Fermi velocity and density of states near the Fermi level computed for a set of crystals that contain carbon

Computed values of the Fermi velocity and density of states near the Fermi level are given for 8 crystals that contain carbon. We used AM05 within Elk. Before computing these properties, we relaxed each structure with PBEsol. We list the mean atomic mass for reference. It derives from the formula, not from the calculations.

```
crystal           mean Fermi velocity (×10⁵ m/s)  DOS within 0.2 eV of the Fermi level (states/eV per atom)  mean atomic mass (u)
TiC (rock salt)                              5.6                                                        0.2                  29.9
Ta2C (CdI2 type)                             4.4                                                        0.2                 124.6
Si3C (P3m1)                                  5.6                                                        0.2                  24.1
TaNbC (P3m1)                                 3.5                                                        0.3                  95.3
NbC (rock salt)                              8.2                                                        0.4                  52.5
Nb2C (CdI2 type)                             3.0                                                        0.5                  65.9
V2C (CdI2 type)                              2.1                                                        0.5                  38.0
NbVC (P3m1)                                  2.4                                                        0.6                  52.0
```

- We separate the 4 crystals that contain niobium from the rest. Their mean density of states near the Fermi level is 0.5 states/eV per atom, against 0.3 states/eV per atom for the others.
- We observe an inverse trend between the density of states near the Fermi level and the Fermi velocity. Exceptions may occur.
- The trend does not hold for NbC and Ta2C. NbC has a density of states near the Fermi level of 0.4 states/eV per atom, which is higher than the 0.2 states/eV per atom of Ta2C. Its Fermi velocity of 8.2 ×10⁵ m/s is still higher than the 4.4 ×10⁵ m/s of Ta2C.